Below are the densities of states near the Fermi level of 16 crystals that contain hafnium. They come from PW91 calculations in GPAW. Structural relaxation was done separately, with PBEsol. The column for mean atomic mass is derived from the formula rather than calculated.

\begin{tabular}{lrrr}
\hline
crystal & structure & DOS within 0.2 eV of the Fermi level (states/eV per atom) & mean atomic mass (u) \\
\hline
Hf3P2S3 & P-62m & 0.15 & 87 \\
HfTiSi4 & Amm2 & 0.22 & 56 \\
HfTiN2 & P-6m2 & 0.27 & 64 \\
Hf3VAlSi3 & Pm & 0.33 & 87 \\
HfTi2NbN4 & P4mm & 0.40 & 53 \\
Zr2HfTiSi4 & Pmm2 & 0.42 & 65 \\
Hf3TiAlSi3 & Pm & 0.42 & 87 \\
HfNbSi4 & Amm2 & 0.45 & 64 \\
HfCoSi4 & Amm2 & 0.51 & 58 \\
HfFeGe & P-62m & 0.58 & 102 \\
HfCu & Cm & 0.85 & 121 \\
Zr3Hf & P6\_3/mmc & 0.93 & 113 \\
HfCu & R-3m & 1.11 & 121 \\
HfCu & CsCl type & 1.43 & 121 \\
HfTi & R-3m & 1.62 & 113 \\
HfTi & CsCl type & 2.14 & 113 \\
\hline
\end{tabular}

The density of states near the Fermi level ranges from 0.15 states/eV per atom for Hf3P2S3 to 2.14 states/eV per atom for HfTi (CsCl type). A trend links the two properties. When the density of states near the Fermi level is higher, the mean atomic mass is usually higher as well. An exception is HfCoSi4. Its density of states near the Fermi level of 0.51 states/eV per atom is higher than the 0.15 states/eV per atom of Hf3P2S3. Its mean atomic mass of 58 u is lower than the 87 u of Hf3P2S3. HfNbSi4 and Hf3VAlSi3 form another counterexample. The density of states near the Fermi level of HfNbSi4 is higher (0.45 states/eV per atom against 0.33 states/eV per atom), while its mean atomic mass is lower (64 u against 87 u). For the 6 crystals that contain silicon, the density of states near the Fermi level averages 0.39 states/eV per atom. The remaining crystals average 0.95 states/eV per atom.